Calculated change in volume per atom and density of states near the Fermi level of point defects in crystals that contain silicon

For this report, the change in volume per atom and density of states near the Fermi level of 9 point defects in crystals that contain silicon were calculated with revTPSS using VASP, and the results are collected in the following table.

```
crystal	crystal structure	defect	change in volume (%)	DOS within 0.4 eV of the Fermi level (states/eV per atom)
PdPt3Si2	C222	Au-doped, cell of 24 atoms	1.0	0.29
Ta5Si3	P6_3/mcm	Nb-doped, cell of 32 atoms	0.1	0.61
NbSiC2	P3m1	25% Ga	2.6	0.29
Hf2PtIrSi2	Pmc2_1	Au-doped, cell of 24 atoms	0.6	0.42
SiGe2Sn	P3m1	25% Bi	2.3	0.22
PtSi	Pnma	25% Sb	9.4	0.30
Ni3PtSi4	R3	25% Al	0.6	0.28
W2Si3Ge	I4_1md	As-doped, cell of 24 atoms	0.9	0.19
TaWMo2Si8	Pmmm	12.5% In	5.6	0.30
```

The two ends of the range of change in volume per atom are PtSi with 25% Sb, with the largest change in volume per atom of 9.4 %, and Nb-doped Ta5Si3, with the smallest change in volume per atom of 0.1 %. The density of states near the Fermi level does not follow the change in volume per atom in any obvious pattern across this set of crystals.